**Computed density of states near the Fermi level, degree of spin polarisation near the Fermi level and net spin moment per atom for a set of crystals that contain lanthanum**

Here you find 7 crystals that contain lanthanum with their density of states near the Fermi level, degree of spin polarisation near the Fermi level and net spin moment per atom, each calculated with r2SCAN in VASP.

```json
[
  {"crystal": "La2TiFeO6 (Fm-3m)", "DOS within 0.2 eV of the Fermi level (states/eV per atom)": 0.252, "degree of spin polarisation (%)": 100, "net moment per atom (μB)": 0.400},
  {"crystal": "La2InRuO6 (I4/m)", "DOS within 0.2 eV of the Fermi level (states/eV per atom)": 0.439, "degree of spin polarisation (%)": 100, "net moment per atom (μB)": 0.100},
  {"crystal": "KLaRu2O6 (P4/mmm)", "DOS within 0.2 eV of the Fermi level (states/eV per atom)": 0.201, "degree of spin polarisation (%)": 80, "net moment per atom (μB)": 0.401},
  {"crystal": "LaCo5 (P6/mmm)", "DOS within 0.2 eV of the Fermi level (states/eV per atom)": 1.308, "degree of spin polarisation (%)": 77, "net moment per atom (μB)": 1.308},
  {"crystal": "La2AlRuO6 (R-3)", "DOS within 0.2 eV of the Fermi level (states/eV per atom)": 0.426, "degree of spin polarisation (%)": 100, "net moment per atom (μB)": 0.100},
  {"crystal": "SrLaFe2O5 (P4/mmm)", "DOS within 0.2 eV of the Fermi level (states/eV per atom)": 0.239, "degree of spin polarisation (%)": 63, "net moment per atom (μB)": 0.969},
  {"crystal": "LaRu2BiO6 (R32)", "DOS within 0.2 eV of the Fermi level (states/eV per atom)": 0.444, "degree of spin polarisation (%)": 100, "net moment per atom (μB)": 0.200}
]
```

Split the table into the 4 crystals that contain ruthenium and the rest. The mean net spin moment per atom is 0.200 μB in the first group and 0.892 μB in the second. In general, a larger net spin moment per atom goes with a lower degree of spin polarisation near the Fermi level in this table. Compare LaCo5 and SrLaFe2O5: the net spin moment per atom is 1.308 μB for LaCo5 and 0.969 μB for SrLaFe2O5, while the degree of spin polarisation near the Fermi level is 77 % and 63 %. So LaCo5 has the larger net spin moment per atom but a higher degree of spin polarisation near the Fermi level.